The table below lists the mean nearest-neighbour distance and surface energy of 7 films with (11-20) faces. All values were calculated with r2SCAN in VASP.

```
crystal           crystal structure   film  mean nearest-neighbour distance (Å)  surface energy (J/m²)
AlInSbP(11-20)                  R3m  8.5 Å                                2.467                   0.63
Pb2TeS(11-20)                  R-3m  4.4 Å                                2.795                   0.20
MgReN2(11-20)              P6_3/mmc  5.8 Å                                2.011                   1.67
Al3BiSbAs(11-20)               P3m1  4.3 Å                                2.532                   0.47
CoNiSi4(11-20)                 R-3m  5.7 Å                                2.291                   1.81
MgSiN2(11-20)                  R-3m  8.5 Å                                1.839                   2.20
HfSiC2(11-20)                  P3m1  5.0 Å                                1.907                   1.85
```

Of all the crystals in the table, Pb2TeS(11-20) had the largest mean nearest-neighbour distance (2.795 Å), and MgSiN2(11-20) had the smallest mean nearest-neighbour distance (1.839 Å). When the crystals were compared, those with a higher surface energy mostly had a smaller mean nearest-neighbour distance. The trend was broken by CoNiSi4(11-20) and MgReN2(11-20): although the surface energy of CoNiSi4(11-20) (1.81 J/m²) was higher than that of MgReN2(11-20) (1.67 J/m²), its mean nearest-neighbour distance (2.291 Å) was larger than that of MgReN2(11-20) (2.011 Å).